The table lists maximum zone-centre phonon frequency without LO shift, longitudinal speed of sound, Poisson's ratio and transverse speed of sound for 11 crystals of space group Cm. All values were calculated with PBEsol in the unnamed plane-wave code. These results say nothing about whether the crystals can all be made. Some are known only on paper.

| crystal | max. phonon at Γ, no LO shift (cm⁻¹) | longitudinal speed of sound (km/s) | Poisson's ratio | transverse speed of sound (km/s) |
|---|---|---|---|---|
| Al4AsP3 | 430 | 7.22 | 0.275 | 4.02 |
| AlGaIn2P4 | 425 | 5.58 | 0.278 | 3.10 |
| Al2BSb2As | 583 | 5.27 | 0.254 | 3.03 |
| In7AsP6 | 329 | 4.67 | 0.292 | 2.53 |
| CaMg2ZnCd2O6 | 576 | 5.54 | 0.383 | 2.42 |
| CdCu2SiTe3Se | 364 | 3.93 | 0.324 | 2.00 |
| ZrTiPb2O6 | 715 | 4.49 | 0.376 | 2.00 |
| Mg2Cd3Te3Se2 | 272 | 3.50 | 0.352 | 1.67 |
| InCdAgSe3 | 217 | 3.54 | 0.376 | 1.58 |
| ZnCd3HgTe5 | 174 | 3.19 | 0.338 | 1.58 |
| CdAu2PbTeS3 | 284 | 3.09 | 0.430 | 1.08 |

At the top of the range is CdAu2PbTeS3, with the highest Poisson's ratio: 0.430. At the bottom is Al2BSb2As, with 0.254. Poisson's ratio and transverse speed of sound tend to move in opposite directions. Where the Poisson's ratio is higher, the transverse speed of sound is mostly lower. CaMg2ZnCd2O6 goes against this. Its Poisson's ratio is higher than that of ZnCd3HgTe5, 0.383 against 0.338. Yet its transverse speed of sound is higher: 2.42 km/s against 1.58 km/s. Group the crystals by whether they contain aluminium. There are 3 that do, with a mean Poisson's ratio of 0.269. The others have a mean of 0.359.